Listed are 10 crystals of space group Pmmn with their formation energy, volume per atom and density, as calculated by LDA in CP2K 2026.2. The mean atomic mass is not a result of the calculations but follows from the formula.

| crystal | mean atomic mass (u) | formation energy (eV/atom) | volume per atom (Å³) | density (g/cm³) |
|---|---|---|---|---|
| Ca2Mg2OF6 | 23.5 | -3.69 | 12.03 | 3.2 |
| MgZnO2 | 30.4 | -2.20 | 9.39 | 5.4 |
| CoNiSi4 | 38.3 | -0.49 | 12.33 | 5.2 |
| TiNiSi2 | 40.7 | -0.54 | 12.66 | 5.3 |
| NiSi | 43.4 | -0.48 | 10.96 | 6.6 |
| Zr2CN | 52.1 | -1.48 | 11.99 | 7.2 |
| ZrMoS4 | 52.6 | -1.24 | 18.47 | 4.7 |
| TiIN | 62.9 | -1.63 | 19.95 | 5.2 |
| CuSe | 71.3 | -0.06 | 17.44 | 6.8 |
| KAgBr2 | 76.7 | -1.26 | 26.93 | 4.7 |

At the ends of the range of the volume per atom stand KAgBr2 (26.93 Å³) and MgZnO2 (9.39 Å³). A general tendency is seen: as the volume per atom becomes larger, the mean atomic mass mostly becomes higher too. An exception is seen for Ca2Mg2OF6 and NiSi: Ca2Mg2OF6 has the larger volume per atom of the two (12.03 Å³ against 10.96 Å³), yet its mean atomic mass is lower (23.5 u against 43.4 u). A further exception is found for CoNiSi4 and Zr2CN: CoNiSi4 has the larger volume per atom (12.33 Å³ against 11.99 Å³), yet its mean atomic mass is lower (38.3 u against 52.1 u). Averaged over the 3 crystals that contain silicon, the volume per atom is 11.98 Å³. For the remaining crystals the average is 16.60 Å³.